## The band gap, minimum optical phonon frequency and maximum zone-centre phonon frequency without LO shift of crystals that contain titanium from calculation

Below are the band gap, minimum optical phonon frequency and maximum zone-centre phonon frequency without LO shift of 8 crystals that contain titanium, all calculated with r2SCAN+D3(BJ)-ATM using the unnamed plane-wave code.

```
crystal    structure  band gap (eV)  min. optical phonon at Γ (cm⁻¹)  max. phonon at Γ, no LO shift (cm⁻¹)
HfTiN2          Pmmn          0.000                              146                                 687.8
Ti2AlCuO6         R3          1.121                               88                                 733.0
TiSiC2           R3m          1.554                              179                                 774.9
TiSiO4       P-42_1m          2.035                               62                                 887.5
HfTiO4         I-4m2          2.632                             -122                                 688.4
TiSnO4         I-4m2          2.782                              107                                 786.9
HfTiO4        I4_1md          2.790                               71                                 818.7
TiSiO4         F-43m          4.599                              -39                                1098.9
```

The largest band gap in the table belongs to TiSiO4 (F-43m) (4.599 eV), the smallest to HfTiN2 (0.000 eV). Crystals with a higher maximum zone-centre phonon frequency without LO shift mostly have a larger band gap as well. An exception to this is TiSiC2. Its maximum zone-centre phonon frequency without LO shift (774.9 cm⁻¹) is higher than that of HfTiO4 (I-4m2) (688.4 cm⁻¹), yet its band gap (1.554 eV) is smaller than the 2.632 eV of HfTiO4 (I-4m2). Another exception concerns TiSiO4 (P-42_1m) and TiSnO4: TiSiO4 (P-42_1m) has the higher maximum zone-centre phonon frequency without LO shift (887.5 cm⁻¹ against 786.9 cm⁻¹), yet its band gap of 2.035 eV is smaller than the 2.782 eV of TiSnO4. A pair with almost equal maximum zone-centre phonon frequency without LO shift is HfTiN2 and HfTiO4 (I-4m2), at 687.8 cm⁻¹ and 688.4 cm⁻¹. Their band gap differs clearly, at 0.000 eV and 2.632 eV.

A note on the table: I print imaginary phonon frequencies with a minus sign. If any row contains one, the structure is not stable in this form.